## Results for crystals that contain calcium, band gap and formation energy

Calculated band gap and formation energy are given for 7 crystals that contain calcium. The calculations were done with PBEsol in Quantum ESPRESSO 7.5. No calculation gives the mean atomic mass. It is read from the formula.

| crystal | structure | band gap (eV) | formation energy (eV/atom) | mean atomic mass (u) |
|---|---|---|---|---|
| Ca2Cu3O5 | Immm | 0.0 | -1.552 | 35.08 |
| CaBe2Ge2 | P4/nmm | 0.0 | -0.319 | 40.67 |
| CaHfCd2Sn4 | P4/mmm | 0.0 | -0.285 | 114.78 |
| SrCaNb2O6 | P4/mmm | 0.0 | -2.879 | 40.95 |
| CaY2Se4 | P2/m | 1.0 | -1.931 | 76.25 |
| CaTi2SnO6 | Pmm2 | 1.8 | -2.812 | 35.05 |
| Ca2ZrHfO6 | P4/mmm | 3.4 | -3.265 | 44.59 |

Of all entries, the formation energy of CaHfCd2Sn4 is highest (-0.285 eV/atom). That of Ca2ZrHfO6 is lowest (-3.265 eV/atom). On the whole, the formation energy is lower in crystals whose band gap is larger. The trend is not without exceptions. Against this tendency, the formation energy of CaY2Se4 (-1.931 eV/atom) is higher than that of SrCaNb2O6 (-2.879 eV/atom), although CaY2Se4 has a larger band gap (1.0 eV against 0.0 eV). Of these crystals, 4 contain oxygen. Their mean formation energy is -2.627 eV/atom. For the others, it is -0.845 eV/atom.